**Table of electron affinity and energy above the bulk for sheets that contain oxygen**

rev-vdW-DF2 calculations in VASP supply the electron affinity and energy above the bulk for the 9 sheets that contain oxygen of this table.

```
crystal            form  electron affinity (eV)  energy above the bulk (J/m²)
WCl2O2         2 layers                   6.242                          0.08
TiGeO3     single layer                   4.066                          0.18
NbSn2BiO6  single layer                   2.904                          0.20
PbO            5 layers                   2.850                          0.29
SnPHO3         2 layers                   2.523                          0.30
B2O3           2 layers                   2.385                          0.28
ZnCdH4O4       2 layers                   2.300                          0.49
Mg2H2O3    single layer                   1.572                          0.39
LiHO           3 layers                   1.514                          0.26
```

Crystals with a higher energy above the bulk tend to have a smaller electron affinity, though not in every case. One exception is SnPHO3. It has a higher energy above the bulk than LiHO, 0.30 J/m² against 0.26 J/m², but a larger electron affinity, 2.523 eV against 1.514 eV. Of the crystals listed, ZnCdH4O4 has the highest energy above the bulk, at 0.49 J/m², and WCl2O2 the lowest, at 0.08 J/m².